Crystals that contain carbon: Poisson's ratio, bulk modulus and volume per atom from calculation

The table below lists the Poisson's ratio, bulk modulus and volume per atom of 8 crystals that contain carbon, all calculated with PET-MAD-S 1.6 in UPET.

```
crystal,structure,Poisson's ratio,bulk modulus (GPa),volume per atom (Å³)
Ta2Nb2CN3,Cm,0.29,275,10.964
HfMoC2,P4/mmm,0.29,267,11.216
Ti2VCN2,I4/mmm,0.25,254,9.420
ZrHf4CN4,Imm2,0.23,217,11.936
Nb6C2N,P312,0.35,213,13.953
VSiC2,P3m1,0.28,211,10.920
Y2Re4SiGeC2,Amm2,0.33,188,15.715
ZrSiC2,P-4m2,0.34,170,13.194
```

Of all the crystals listed, Y2Re4SiGeC2 has the largest volume per atom (15.715 Å³) and Ti2VCN2 the smallest volume per atom (9.420 Å³). Crystals with a higher Poisson's ratio tend to have a larger volume per atom as well. The rule does not hold for every pair. Ta2Nb2CN3 has a higher Poisson's ratio than ZrHf4CN4 (0.29 against 0.23), yet a smaller volume per atom (10.964 Å³ against 11.936 Å³). Those that contain silicon, 3 in all, reach a mean volume per atom of 13.276 Å³, while the remaining crystals average 11.498 Å³.